Crystals that contain cobalt: elastic constant C11, minimum optical phonon frequency and maximum zone-centre phonon frequency without LO shift

Table 1 lists the elastic constant C11, minimum optical phonon frequency and maximum zone-centre phonon frequency without LO shift of 12 crystals that contain cobalt, calculated at the SevenNet-l3i5 level with SevenNet. The mean atomic mass is not a calculated quantity but follows directly from the chemical formula.

```
crystal	structure	mean atomic mass (u)	C11 (GPa)	min. optical phonon at Γ (cm⁻¹)	max. phonon at Γ, no LO shift (cm⁻¹)
Mn2CoIrGe2	P-6m2	84.38	72.7	-95	264.6
Cr6CoRuN2	P4/mmm	50.00	452.9	-89	875.1
Mn6CoIrN2	Fm-3m	60.88	159.4	-65	625.1
EuAl9CoPd	P-6m2	46.68	123.3	30	448.5
NbMnGaCo	F-43m	69.12	146.5	41	224.2
Ti3TaCo8	R3m	66.33	283.0	53	336.9
Co3PdPt2	P4/mmm	112.23	330.5	60	267.1
FeCo6Pt	P4/mmm	75.57	270.3	69	260.4
Al2Co3Ni3	P-6m2	50.86	251.7	82	338.4
CoNiSbAs	P3m1	78.58	160.5	91	255.4
Mn2CoPd	P4/mmm	68.81	229.8	124	302.8
MnCoNiSi	F-43m	50.16	194.9	149	287.8
```

- Cr6CoRuN2 shows the highest maximum zone-centre phonon frequency without LO shift in the set, 875.1 cm⁻¹, and NbMnGaCo the lowest, 224.2 cm⁻¹.
- Across the table, mean atomic mass and maximum zone-centre phonon frequency without LO shift broadly move in opposite directions.
- Exceptions do occur. Co3PdPt2 has a higher mean atomic mass than NbMnGaCo (112.23 u against 69.12 u), yet its maximum zone-centre phonon frequency without LO shift is higher (267.1 cm⁻¹ against 224.2 cm⁻¹).
- Cr6CoRuN2 and Al2Co3Ni3 have nearly the same mean atomic mass (50.00 u and 50.86 u) but clearly different maximum zone-centre phonon frequencies without LO shift (875.1 cm⁻¹ and 338.4 cm⁻¹).

As is customary, imaginary phonon frequencies are reported in the table as negative numbers, and any such value signals that the structure is not stable in this form.